This table covers 8 crystals that contain gallium. The effective hole mass, shear modulus and bulk modulus shown for each were calculated with r2SCAN, with the unnamed plane-wave code as the code.

| crystal | hole mass (mₑ) | shear modulus (GPa) | bulk modulus (GPa) |
|---|---|---|---|
| AlGaInSb3 (Cm) | 0.101 | 29.3 | 50.6 |
| AlGa2Sb3 (I-4m2) | 0.109 | 33.9 | 54.2 |
| Ga2CuAgTeSe3 (P1) | 0.215 | 23.5 | 59.3 |
| GaIn3SbP3 (R3m) | 0.119 | 33.6 | 63.7 |
| Ga4Cu2P2Se3S (C2) | 0.288 | 39.6 | 77.9 |
| Al2Ga4As3P3 (P1) | 0.225 | 50.9 | 80.8 |
| GaN (zinc blende) | 0.380 | 112.7 | 196.7 |
| Sc4GaN5 (Immm) | 0.425 | 146.7 | 214.3 |

The highest bulk modulus in the table belongs to Sc4GaN5 (214.3 GPa), and the lowest to AlGaInSb3 (50.6 GPa). On the whole, the bulk modulus goes up with the effective hole mass: where the effective hole mass is larger, the bulk modulus is mostly higher too. The trend does not hold for Ga2CuAgTeSe3 and GaIn3SbP3. The effective hole mass is 0.215 mₑ for Ga2CuAgTeSe3 and 0.119 mₑ for GaIn3SbP3, while the bulk modulus is 59.3 GPa for Ga2CuAgTeSe3, which is lower than the 63.7 GPa of GaIn3SbP3. If we take only the 3 crystals that contain antimony, the mean bulk modulus is 56.2 GPa. For the rest it is 125.8 GPa.

Keep in mind that these calculations say nothing about whether each crystal can actually be made. Some are known only on paper.